# Crystals of space group Pnma compared by mean nearest-neighbour distance and formation energy

None of the numbers in this table were measured. They are the mean nearest-neighbour distance and formation energy of 7 crystals of space group Pnma, computed with PET-OMat-S in UPET 0.3.1.

| crystal | mean nearest-neighbour distance (Å) | formation energy (eV/atom) |
|---|---|---|
| HfIn | 2.8735 | 0.013 |
| ThP2 | 2.7419 | -1.113 |
| InS | 2.6027 | -0.406 |
| Pt2Ge3 | 2.5240 | -0.414 |
| WP | 2.4759 | -0.356 |
| Al3Ni | 2.4411 | -0.400 |
| Co2Ge | 2.3723 | -0.154 |

No crystal here exceeds HfIn in formation energy, which reaches 0.013 eV/atom, and none falls below ThP2, at -1.113 eV/atom. In this table, the formation energy and the mean nearest-neighbour distance show no clear relation to each other.